**Calculated volume per atom, Debye temperature and elastic constant C33 of crystals of three elements**

We calculated the volume per atom, Debye temperature and elastic constant C33 of 14 crystals of three elements with PET-OMat-S, using UPET, and the results are collected in the following table.

```
crystal     structure  volume per atom (Å³)  elastic Debye temperature (K)  C33 (GPa)
TaV2N3          P-6m2                  9.45                          773.4      809.2
Ni3SeO6            R3                 10.05                          577.6      252.3
TaVC2        I4_1/amd                 10.27                          634.5      596.5
Sc5TiN6         P-3m1                 11.15                          877.4      426.0
Si5PbC6          P3m1                 11.68                          752.6      433.5
TiGeC2         P6_3mc                 12.88                          546.5      289.3
AlCu3Ag           R3m                 13.81                          297.3      198.3
Zr4AlN3      P6_3/mmc                 14.34                          564.8      293.5
Ta2AlC            R3m                 14.53                          422.6      300.5
Ir3Ru2Si10     I4/mmm                 15.54                          312.9      235.9
ZnAl4Pd          I422                 16.26                          266.2      151.8
Al6AsP5          P3m1                 21.30                          502.8      163.4
Pd2RuBi3         R-3c                 22.42                          196.0      145.5
Zn5Te4Se          R3m                 28.36                          215.2       85.0
```

In general, a higher Debye temperature is accompanied by a higher elastic constant C33. An exception is Ni3SeO6: its Debye temperature (577.6 K) is higher than that of Ta2AlC (422.6 K), yet its elastic constant C33 (252.3 GPa) is lower than that of Ta2AlC (300.5 GPa). Those 3 crystals that contain nitrogen show a mean Debye temperature of 738.5 K, whereas the others show 429.5 K. The Debye temperature ranges from 196.0 K for Pd2RuBi3 to 877.4 K for Sc5TiN6.